Films with (11-20) faces, density of states near the Fermi level and work function

The table below lists density of states near the Fermi level and work function for 14 films with (11-20) faces, all calculated with PBE in VASP. All geometries had been relaxed with PBEsol before this step.

```
crystal            crystal structure                   film  DOS within 0.2 eV of the Fermi level (states/eV per atom)  work function (eV)
Li4AlCu2Ag(11-20)               R-3m                 10.6 Å                                                       0.40               3.331
VN(11-20)                    WC type                  4.1 Å                                                       1.02               3.971
MoC(11-20)                   WC type                  4.3 Å                                                       0.63               4.208
Al2NiAg(11-20)                  R-3m                  8.4 Å                                                       0.52               4.280
NbSi2B(11-20)                    R3m                  4.7 Å                                                       0.48               4.352
AlAgAu(11-20)                    R3m                  7.4 Å                                                       0.31               4.426
W2SiC(11-20)                   P-6m2                  8.9 Å                                                       0.41               4.463
CuIr(11-20)                  WC type                  4.0 Å                                                       1.10               4.482
Si2GeC(11-20)                   P3m1                  5.2 Å                                                       0.17               4.489
NiCu(11-20)                     R-3m                  6.2 Å                                                       1.24               4.491
MoP(11-20)                   WC type                 11.2 Å                                                       0.72               4.547
NiPd(11-20)                     R-3m                  5.3 Å                                                       1.68               4.689
CoNiSi4(11-20)                  R-3m                  5.7 Å                                                       0.58               4.860
Al5As3P2(11-20)                    –  9 Å, P at the surface                                                       0.28               5.173
```

Al5As3P2(11-20) comes out with the largest work function, 5.173 eV. The smallest work function belongs to Li4AlCu2Ag(11-20), at 3.331 eV. In this table, work function and density of states near the Fermi level don't show any clear relation. With work function values of 4.463 eV and 4.491 eV, W2SiC(11-20) and NiCu(11-20) are almost level, yet their densities of states near the Fermi level differ clearly (0.41 states/eV per atom against 1.24 states/eV per atom).